**Crystals of space group P6/mmm that contain aluminium: density and volume per atom**

Here you will find 9 crystals of space group P6/mmm that contain aluminium, each with its density and volume per atom as calculated in GPAW at the r2SCAN level.

```
crystal   density (g/cm³)  volume per atom (Å³)
AlB2                  3.2                   8.5
Al2Mo                 5.5                  15.0
NaAlPt3              12.3                  17.2
LaAl3Pd2              6.4                  18.6
Hf4Al3                9.9                  19.1
NaAlAg3               6.4                  19.3
LaAl3Ag2              6.1                  19.8
CaAl2                 2.3                  23.0
LaAl2                 4.3                  24.6
```

The volume per atom and the density vary largely independently of each other across the table. Mean atomic mass divided by volume per atom gives the density. In practice the mass is in u and the volume in Å³, and the ratio is multiplied by 1.6605 to express the density in g/cm³.